Computed elastic constant C12 and volume per atom for crystals that contain silicon

For 18 crystals that contain silicon, the elastic constant C12 and volume per atom were computed with PBE in VASP 6.6.1, and the results appear in the table.

| crystal | C12 (GPa) | volume per atom (Å³) |
|---|---|---|
| SiSn (P-6m2) | 32 | 27.83 |
| Si5Ge3 (P-43m) | 50 | 21.52 |
| Si7Sn (I-42m) | 51 | 22.02 |
| Si9C (I-4) | 54 | 17.90 |
| SrZnSi3 (I4mm) | 57 | 19.64 |
| Si7C (P-43m) | 67 | 17.52 |
| Si2PbC3 (P3m1) | 76 | 13.00 |
| CeNi2SiGe (I4mm) | 77 | 16.14 |
| GaMoSi (P3_212) | 79 | 14.53 |
| Si5SnC6 (P31m) | 98 | 11.32 |
| Nb3Si (Pm-3n) | 113 | 16.67 |
| WSi2 (I4/mmm) | 114 | 13.68 |
| MoSi3C4 (P3m1) | 126 | 11.11 |
| MnAlCoSi (F-43m) | 138 | 11.19 |
| ZrSiO4 (P-42_1m) | 147 | 10.44 |
| SiGeO4 (P-42_1m) | 151 | 8.87 |
| SiO2 (rutile) | 164 | 8.05 |
| TaSi (I4_1md) | 183 | 17.12 |

- Broadly, the crystals with the higher elastic constants C12 were those with the smaller volumes per atom.
- One exception was TaSi compared with Si5SnC6. Its elastic constant C12 was higher, at 183 GPa versus 98 GPa, but its volume per atom, at 17.12 Å³, was larger than the 11.32 Å³ of Si5SnC6.
- Nb3Si and Si2PbC3 likewise went against the trend. With 113 GPa, Nb3Si had a higher elastic constant C12 than Si2PbC3 with 76 GPa, while the volume per atom of Nb3Si, 16.67 Å³, was larger than that of Si2PbC3, 13.00 Å³.
- Among the 3 crystals that contain oxygen, the elastic constant C12 averaged 154 GPa, against 88 GPa among the rest.